**Table of density of states near the Fermi level and mean nearest-neighbour distance for crystals of space group P3m1 that contain sulfur**

The table lists the density of states near the Fermi level and mean nearest-neighbour distance of 13 crystals of space group P3m1 that contain sulfur, calculated with r2SCAN+rVV10 in the unnamed plane-wave code. Unlike the calculated columns, the mean atomic mass comes from the formula.

```
crystal     mean atomic mass (u)  DOS within 0.2 eV of the Fermi level (states/eV per atom)  mean nearest-neighbour distance (Å)
Hf2TeSe2S                    112                                                       0.18                               2.6617
ScInGeS                       66                                                       0.18                               2.5835
Ge2TeSe2S                     77                                                       0.40                               2.5665
Ti2TeSe2S                     69                                                       0.32                               2.5399
WSnS4                         72                                                       0.22                               2.4865
V2TeSe2S                      70                                                       0.55                               2.4858
Ti2NbSe2S4                    53                                                       0.34                               2.4635
Ti2MoSe2S4                    53                                                       0.29                               2.4422
Ti2VSe2S4                     48                                                       0.24                               2.4270
Ti2CrSe2S4                    48                                                       0.32                               2.4255
Ti2MnSe2S4                    49                                                       0.13                               2.4213
LiNiSO                        28                                                       0.54                               2.1081
AlBCS                         20                                                       0.27                               1.9742
```

Across the table, a higher mean atomic mass and a larger mean nearest-neighbour distance generally occur together. Compared with ScInGeS, WSnS4 has a higher mean atomic mass (72 u versus 66 u) and yet a smaller mean nearest-neighbour distance (2.4865 Å versus 2.5835 Å). Values of mean nearest-neighbour distance range from 1.9742 Å for AlBCS to 2.6617 Å for Hf2TeSe2S.

These results do not establish that every crystal listed can be made. Some exist only as computed structures.